The table below gives the defect formation energy, maximum shift of a host atom and density of states near the Fermi level of 12 point defects in crystals that contain yttrium, as calculated with r2SCAN in VASP 6.6.1.

| crystal | crystal structure | defect | defect formation energy (eV) | max. shift of a host atom (Å) | DOS within 0.4 eV of the Fermi level (states/eV per atom) |
|---|---|---|---|---|---|
| YRu2Si2 | I4/mmm | Y-on-Ru antisite, cell of 25 atoms | 3.49 | 0.28 | 0.502 |
| YTiGe | P4/nmm | Y interstitial, cell of 25 atoms | 4.09 | 0.34 | 0.812 |
| YB6 | Pm-3m | Y vacancy, cell of 27 atoms | 3.00 | 0.01 | 0.056 |
| Y2PCl3 | P4/mmm | P interstitial, cell of 25 atoms | 2.88 | 0.25 | 0.338 |
| YHg | CsCl type | Hg interstitial, cell of 33 atoms | 3.77 | 1.29 | 0.708 |
| YAl2 | cubic Laves | Y-on-Al antisite, cell of 24 atoms | 3.88 | 0.11 | 0.506 |
| YAg | CsCl type | Ag vacancy, cell of 31 atoms | 0.73 | 0.03 | 0.734 |
| YSe | rock salt | Y interstitial, cell of 33 atoms | 9.97 | 0.92 | 0.477 |
| YIr2 | cubic Laves | Ir-on-Y antisite, cell of 24 atoms | 1.15 | 0.24 | 0.811 |
| YAuSn | P6_3mc | Y-on-Au antisite, cell of 36 atoms | 2.56 | 0.20 | 0.282 |
| Y3InP4 | Pm-3m | Y-on-In antisite, cell of 32 atoms | -3.86 | 0.01 | 0.101 |
| Y3Pd4 | R-3 | Pd vacancy (site 2 of 3), cell of 27 atoms | 1.63 | 0.05 | 0.535 |

As a rule, the defect formation energy and the maximum shift of a host atom rise together in this table, although individual crystals may depart from this. The tendency does not hold for the Y vacancy in YB6 and the Ir-on-Y antisite in YIr2. With a defect formation energy of 3.00 eV, the Y vacancy in YB6 lies above the Ir-on-Y antisite in YIr2 at 1.15 eV, yet the maximum shift of a host atom of the Y vacancy in YB6 is smaller, with 0.01 Å against 0.24 Å. The energies given here are for neutral defects and assume exchange of atoms with the pure elements.